### Survey of net spin moment per atom and density of states near the Fermi level in crystals that contain germanium

We ran SCAN calculations in GPAW 26.7.0 for 7 crystals that contain germanium. The table gives the resulting net spin moment per atom and density of states near the Fermi level for each of them. All calculations start from structures relaxed earlier with PBE.

| crystal | structure | net moment per atom (μB) | DOS within 0.2 eV of the Fermi level (states/eV per atom) |
|---|---|---|---|
| FeGe | P2_13 | 0.84 | 0.77 |
| FeGe | NiAs type | 0.94 | 0.34 |
| FeGe | P6_3/mmc | 1.24 | 0.80 |
| FeGe | zinc blende | 1.34 | 0.78 |
| VFeCoGe | F-43m | 0.50 | 0.27 |
| FeGe | P6/mmm | 1.07 | 0.56 |
| VFeIrGe | F-43m | 0.50 | 0.32 |

As a rule, though not without exceptions, a crystal with a higher density of states near the Fermi level in this table also has a larger net spin moment per atom. Not every crystal fits, though. FeGe (P2_13) has a density of states near the Fermi level of 0.77 states/eV per atom against 0.34 states/eV per atom for FeGe (NiAs type), but its net spin moment per atom, at 0.84 μB, is smaller than the 0.94 μB of FeGe (NiAs type). Take FeGe (P2_13) and FeGe (zinc blende). Their density of states near the Fermi level is almost the same, 0.77 states/eV per atom and 0.78 states/eV per atom, but the net spin moment per atom comes out clearly different, 0.84 μB and 1.34 μB.